## Summary of electron affinity, ionisation energy and band gap for films that contain aluminium

Listed here are 8 films that contain aluminium with their electron affinity, ionisation energy and band gap, all calculated at the PBEsol+D3(BJ) level using SIESTA. Relaxation of the structures had been done with PBE ahead of these runs.

```
crystal             crystal structure    film  electron affinity (eV)  ionisation energy (eV)  band gap (eV)
Al3Ga2Sb4As(11-20)                R3m   8.7 Å                   3.936                    4.73           0.79
AlAs(110)                 zinc blende  12.2 Å                   4.279                    5.27           0.99
AlInHgO4(11-20)                   R3m   8.4 Å                   5.050                    6.11           1.06
Al3GaAs3P(010)                     Cm   8.0 Å                   4.156                    5.31           1.15
AlInAs2(11-20)                    R3m   8.4 Å                   3.869                    5.12           1.25
AlN(10-10)                   wurtzite   8.1 Å                   3.104                    5.68           2.57
LiAlO2(11-20)                    R-3m   5.7 Å                   2.527                    6.06           3.53
Al2O3(0001)                      R-3c   8.8 Å                   1.842                    6.66           4.82
```

Crystals with a larger electron affinity tend to have a smaller band gap. The tendency does not hold for AlInHgO4(11-20) against Al3Ga2Sb4As(11-20): the electron affinity is larger for AlInHgO4(11-20) (5.050 eV against 3.936 eV), whereas its band gap is larger (1.06 eV against 0.79 eV). The mean band gap is 1.04 eV for the 4 crystals that contain arsenic and 3.00 eV for the others.